### Computed values for crystals of two elements: density and volume per atom

Using VASP with HF, the density and volume per atom were calculated for 16 crystals of two elements, and the results are gathered in the table. The mean atomic mass is not a calculated result but follows directly from the chemical formula.

| crystal | structure | density (g/cm³) | mean atomic mass (u) | volume per atom (Å³) |
|---|---|---|---|---|
| NaCl | rock salt | 2.02 | 29.2 | 24.03 |
| MgS | WC type | 2.44 | 28.2 | 19.18 |
| MgO | zinc blende | 2.84 | 20.2 | 11.79 |
| SiO | CsCl type | 3.14 | 22.0 | 11.67 |
| MgO | WC type | 3.53 | 20.2 | 9.49 |
| BN | zinc blende | 3.53 | 12.4 | 5.84 |
| GaP | P4/mmm | 4.62 | 50.3 | 18.09 |
| SrO | rock salt | 4.84 | 51.8 | 17.78 |
| SiTe | P6/mmm | 5.24 | 77.8 | 24.68 |
| CdTe | zinc blende | 5.38 | 120.0 | 37.04 |
| NbSi | CsCl type | 6.19 | 60.5 | 16.22 |
| CdSe | rock salt | 6.39 | 95.7 | 24.87 |
| HgS | zinc blende | 6.95 | 116.3 | 27.81 |
| ZnO | CsCl type | 7.20 | 40.7 | 9.39 |
| PbS | CsCl type | 7.54 | 119.6 | 26.36 |
| HfC | rock salt | 12.20 | 95.3 | 12.97 |

At one end of the range sits CdTe, with a volume per atom of 37.04 Å³. At the other end is BN, with 5.84 Å³. There is a general trend for the volume per atom to be larger where the mean atomic mass is higher.

Still, there are departures from the trend, such as HfC and NaCl. Here HfC has the higher mean atomic mass, at 95.3 u against 29.2 u, while its volume per atom is smaller, at 12.97 Å³ against 24.03 Å³. NbSi and MgS also go against the tendency. With 60.5 u, NbSi has the higher mean atomic mass of the two (MgS: 28.2 u), but its volume per atom of 16.22 Å³ is smaller than the 19.18 Å³ found for MgS. The 5 crystals that contain oxygen have a mean volume per atom of 12.02 Å³, compared with 21.55 Å³ for the rest.